Results for films that contain germanium: electron affinity, minimum direct gap and ionisation energy

The table below gives the electron affinity, minimum direct gap and ionisation energy of 14 films that contain germanium. All values were calculated with r2SCAN in VASP. Before these calculations, all structures were relaxed with PBEsol.

```
crystal          crystal structure                               film  electron affinity (eV)  minimum direct gap (eV)  ionisation energy (eV)
Si2GeSn(11-20)                P3m1                    8.1 Å, H-capped                    3.28                    2.122                    4.89
ZnGeN2(010)                 P2_1/c                             12.7 Å                    4.24                    1.809                    6.04
Al2SiGeO7(010)                  Cm                              3.9 Å                    4.22                    1.784                    6.01
SiGe2(11-20)                  P3m1                    5.9 Å, H-capped                    3.06                    1.764                    4.82
Si3Ge2Sn(11-20)               P3m1                    6.0 Å, H-capped                    3.16                    1.708                    4.87
Si3Ge2(001)                   C2/m                   10.6 Å, H-capped                    3.56                    1.516                    5.03
Si3Ge(11-20)                   R3m                    7.8 Å, H-capped                    3.40                    1.426                    4.83
GeO2(001)                        –             7 Å, Ge at the surface                    6.27                    1.149                    7.40
ZrGeSeO3(001)                    –            10 Å, Se at the surface                    4.44                    1.090                    5.07
SiGe2Br(001)                     –  10 Å, H-capped, Br at the surface                    4.62                    1.005                    5.62
Si3GeSn2(010)                 Imm2                    8.3 Å, H-capped                    3.66                    0.884                    4.55
GeTe(11-20)                    R3m                              8.3 Å                    4.01                    0.808                    4.69
Ge3TeSeS(010)                   Cm                              9.9 Å                    4.10                    0.783                    4.83
K3AuGe4(100)                  Pmmn                             16.4 Å                    2.69                    0.374                    3.06
```

The highest ionisation energy in the table belongs to GeO2(001), at 7.40 eV. The lowest belongs to K3AuGe4(100), at 3.06 eV. In most cases, the crystals with a higher ionisation energy are also those with a larger electron affinity. One exception is Si2GeSn(11-20). Its ionisation energy is higher than that of GeTe(11-20) (4.89 eV against 4.69 eV), and still its electron affinity, at 3.28 eV, is smaller than that of GeTe(11-20), at 4.01 eV. Likewise, Si3Ge2Sn(11-20) does not follow the tendency when set beside Si3GeSn2(010). Although Si3Ge2Sn(11-20) has a higher ionisation energy than Si3GeSn2(010) (4.87 eV and 4.55 eV), its electron affinity is smaller, at 3.16 eV against 3.66 eV for Si3GeSn2(010).